Calculated values of formation energy, transverse speed of sound and Young's modulus, crystals of space group P4/mmm that contain sulfur

The table lists the formation energy, transverse speed of sound and Young's modulus of 7 crystals of space group P4/mmm that contain sulfur, calculated with PBEsol in VASP.

| crystal | formation energy (eV/atom) | transverse speed of sound (km/s) | Young's modulus (GPa) |
|---|---|---|---|
| Cd2SeS | -0.4853 | 2.280 | 89.7 |
| KCu4S3 | -0.4522 | 2.108 | 56.9 |
| GaCuS2 | -0.3639 | 3.023 | 127.0 |
| GeSnS2 | -0.3192 | 2.804 | 97.1 |
| CdHgS2 | -0.2916 | 1.918 | 77.2 |
| TlCu4S3 | -0.2457 | 1.617 | 49.0 |
| Ge2SeS | -0.2385 | 3.110 | 121.3 |

In this set, the formation energy does not follow the transverse speed of sound in any clear way.